The change in volume per atom, density of states near the Fermi level and substitution energy of 12 tin-doped crystals are shown below. They were computed with CP2K 2026.2 at the LDA level.

```
crystal	crystal structure	defect	change in volume (%)	DOS within 0.4 eV of the Fermi level (states/eV per atom)	substitution energy (eV)
PbO2	Pnma	Sn-doped, cell of 24 atoms	-1.261	0.4	-1.86
SiGe2Pb	R3m	Sn-doped, cell of 28 atoms	-0.545	0.1	-0.43
GeSb2Te4	R-3m	Sn-doped, cell of 28 atoms	1.248	0.5	-0.41
YAl2	cubic Laves	Sn-doped, cell of 24 atoms	1.363	0.5	0.00
Ge	diamond	Sn-doped, cell of 32 atoms	1.488	0.0	0.25
Ga2InSb2As	P3m1	Sn-doped, cell of 24 atoms	-0.556	0.1	0.44
GaIn2SbAs2	P3m1	Sn-doped, cell of 24 atoms	1.076	0.1	0.52
Zr2CuSb3	P-4m2	Sn-doped, cell of 24 atoms	0.107	0.6	0.74
Y2AsBr3	P4/mmm	Sn-doped, cell of 24 atoms	2.298	0.2	1.06
Si3Ge2C	P3m1	Sn-doped, cell of 24 atoms	2.291	0.1	1.10
Al2Ni	CdI2 type	Sn-doped, cell of 27 atoms	2.470	0.4	1.14
AlGaPN	Pmm2	Sn-doped, cell of 32 atoms	1.783	0.1	1.29
```

The table shows a tendency. The higher the substitution energy, the larger the change in volume per atom, in most cases. Sn-doped Ga2InSb2As and Sn-doped GeSb2Te4 are an exception. Sn-doped Ga2InSb2As has the higher substitution energy (0.44 eV against −0.41 eV). Yet its change in volume per atom is smaller, at −0.556 % against 1.248 %. The comparison of Sn-doped Zr2CuSb3 with Sn-doped YAl2 also runs against the tendency. The substitution energy of Sn-doped Zr2CuSb3 is 0.74 eV, and that of Sn-doped YAl2 is 0.00 eV. The change in volume per atom of Sn-doped Zr2CuSb3, however, is smaller, at 0.107 % compared with 1.363 %. Only neutral defects are considered. The pure elements serve as the source and sink of the exchanged atoms.